### Calculated density, minimum direct gap and mean nearest-neighbour distance for crystals that contain magnesium

For 9 crystals that contain magnesium I computed the density, minimum direct gap and mean nearest-neighbour distance with PBE+D3 in VASP 6.6.1, and the results are collected in the table below.

```
crystal    structure  density (g/cm³)  minimum direct gap (eV)  mean nearest-neighbour distance (Å)
MgCdSn2O6         R3            6.302                    1.768                                2.084
MgZn2O3       P6_3mc            4.627                    1.352                                1.988
MgZnO2           R3m            4.176                    1.659                                1.981
Mg3Sb2         Pn-3m            3.663                    0.422                                2.856
Mg3As2         P-3m1            3.547                    1.061                                2.657
CaMg4O5         Immm            3.502                    4.178                                2.110
Mg3ZnS4         Cmmm            3.219                    1.453                                2.570
Mg3As2         Pn-3m            3.207                    0.849                                2.656
Mg3P2          Pn-3m            2.129                    1.198                                2.576
```

Crystals with a larger mean nearest-neighbour distance tend to have a smaller minimum direct gap, though the trend is not strict. This does not hold for CaMg4O5 and MgZn2O3: the mean nearest-neighbour distance of CaMg4O5 is larger (2.110 Å compared with 1.988 Å), but its minimum direct gap is larger, 4.178 eV against 1.352 eV.